Effective electron mass, band gap and mean nearest-neighbour distance of crystals of space group Cc that contain oxygen

This table holds 7 crystals of space group Cc that contain oxygen. Each row gives the effective electron mass, band gap and mean nearest-neighbour distance, calculated with PBEsol in VASP 6.6.1.

```
crystal    electron mass (mₑ)  band gap (eV)  mean nearest-neighbour distance (Å)
Al2Ga2CO4               0.345            3.3                                 1.82
SnSiO4                  0.542            3.0                                 1.68
ZnP2O6                  0.513            4.8                                 1.56
SnCO4                   0.549            2.2                                 1.49
GeCO4                   0.645            4.2                                 1.45
SiCO4                   0.566            6.7                                 1.42
NaH3SeO5                0.670            3.7                                 1.39
```

At the top of the effective electron mass scale stands NaH3SeO5, with 0.670 mₑ. At the bottom stands Al2Ga2CO4, with 0.345 mₑ. The table shows a trend. The effective electron mass is usually smaller in crystals whose mean nearest-neighbour distance is larger.

An exception is SnSiO4 against ZnP2O6: SnSiO4 has the larger mean nearest-neighbour distance of the two (1.68 Å against 1.56 Å), yet its effective electron mass of 0.542 mₑ is larger than that of ZnP2O6 (0.513 mₑ). Replace one element by the next one down its group: SiCO4 0.566 mₑ, GeCO4 0.645 mₑ, SnCO4 0.549 mₑ. The effective electron mass follows no single direction.